The following 10 oxygen vacancies were calculated with r2SCAN, using VASP. For each crystal the table shows the outward shift of the neighbours and gap between filled and empty levels.

| crystal | crystal structure | defect | mean outward shift of neighbours (Å) | gap between filled and empty levels (eV) |
|---|---|---|---|---|
| AlGaIn2O6 | P-6m2 | O vacancy (next to 1 Ga and 3 In), cell of 29 atoms | −0.03 | 0.86 |
| SiGe2SnO8 | P2 | O vacancy (next to 2 Ge and 1 Sn), cell of 23 atoms | −0.05 | 1.58 |
| HfSn3O8 | Pmmm | O vacancy (site 2 of 4), cell of 23 atoms | −0.06 | 1.26 |
| Al2CuAuO4 | P-6m2 | O vacancy (next to 3 Al and 1 Cu), cell of 31 atoms | −0.09 | 1.38 |
| MgZn2Cd3O6 | P3m1 | O vacancy (site 4 of 6), cell of 35 atoms | −0.10 | 0.18 |
| GaInCu2O4 | P-3m1 | O vacancy (next to 1 Cu and 3 Ga), cell of 31 atoms | −0.13 | 1.04 |
| Hf2GeSnO8 | Pmmm | O vacancy (site 1 of 6), cell of 23 atoms | −0.14 | 2.42 |
| SiGeSn2O8 | Immm | O vacancy (next to 1 Ge, 1 Si and 1 Sn), cell of 23 atoms | −0.18 | 2.18 |
| MgZn2O3 | P3m1 | O vacancy (site 5 of 6), cell of 35 atoms | −0.22 | 1.91 |
| Li3AsO4 | Pmn2_1 | O vacancy (site 3 of 3), cell of 31 atoms | −0.23 | 4.11 |

The outward shift of the neighbours ranges from −0.23 Å for the O vacancy in Li3AsO4 to −0.03 Å for the O vacancy in AlGaIn2O6. Crystals with a larger gap between filled and empty levels mostly have a smaller outward shift of the neighbours, though this is a tendency and not a strict rule. The trend does not hold for the O vacancy in SiGe2SnO8 and the O vacancy in MgZn2Cd3O6. The gap between filled and empty levels is 1.58 eV for the O vacancy in SiGe2SnO8 and 0.18 eV for the O vacancy in MgZn2Cd3O6, while the outward shift of the neighbours is −0.05 Å and −0.10 Å respectively, so the outward shift of the neighbours of the O vacancy in SiGe2SnO8 is larger.